The table below lists the Debye temperature, bulk modulus and shear modulus of 9 crystals that contain zirconium, all calculated with PET-OMAD-S in UPET 0.3.1.

```
crystal            elastic Debye temperature (K)  bulk modulus (GPa)  shear modulus (GPa)
ZrTi3O8 (C222)                             487.7               183.8                 46.1
ZrZnIr2 (Heusler)                          292.8               212.0                 69.1
ZrHfSi4 (P-1)                              489.9               130.0                 92.8
Zr2HfN3 (Cmcm)                             563.4               252.6                142.6
Zr3TiC4 (Pm-3m)                            687.4               216.2                145.4
ZrHfTiN3 (I4mm)                            602.1               249.4                148.8
Zr2HfTi3N6 (C2/m)                          664.8               262.5                149.7
ZrTi4N5 (R-3m)                             783.7               260.9                153.9
Zr3HfC3N (R3m)                             611.0               226.3                155.0
```

The Debye temperature ranges from 292.8 K for ZrZnIr2 up to 783.7 K for ZrTi4N5. Crystals with a higher Debye temperature mostly have a higher shear modulus as well. The trend does not hold for Zr3TiC4 and Zr3HfC3N. The Debye temperature of Zr3TiC4 (687.4 K) exceeds that of Zr3HfC3N (611.0 K), while the shear modulus of Zr3TiC4 (145.4 GPa) is lower than the 155.0 GPa of Zr3HfC3N. Split the table in two: 5 crystals contain titanium and average a Debye temperature of 645.1 K, and the remaining ones average 489.3 K. Similar Debye temperatures do not guarantee similar shear moduli. ZrTi3O8 has 487.7 K and 46.1 GPa, while ZrHfSi4 has 489.9 K and 92.8 GPa.